Crystals that contain aluminium: density and Poisson's ratio

We calculate the density and Poisson's ratio of 10 crystals that contain aluminium with optB88-vdW, using VASP, and collect the results in the table below.

| crystal | structure | density (g/cm³) | Poisson's ratio |
|---|---|---|---|
| ScAl | CsCl type | 3.1 | 0.285 |
| Li2TiAl | Heusler | 2.5 | 0.194 |
| AlNi | CsCl type | 5.9 | 0.313 |
| NbAlRu2 | Heusler | 9.0 | 0.288 |
| Al3Co | Cu3Au type | 4.3 | 0.295 |
| TiAl | P4/mmm | 3.9 | 0.255 |
| AlNi | R-3m | 5.7 | 0.322 |
| Al2Au | antifluorite | 7.5 | 0.338 |
| AlCo3 | Cu3Au type | 7.5 | 0.397 |
| LiAlAg2 | Heusler | 6.6 | 0.311 |

The density and the Poisson's ratio follow a common tendency, with a higher density generally going with a higher Poisson's ratio. NbAlRu2 departs from this trend: its density is higher than that of AlNi (R-3m) (9.0 g/cm³ against 5.7 g/cm³), yet its Poisson's ratio is lower (0.288 against 0.322). NbAlRu2 has the highest density in the table (9.0 g/cm³), and Li2TiAl has the lowest density (2.5 g/cm³).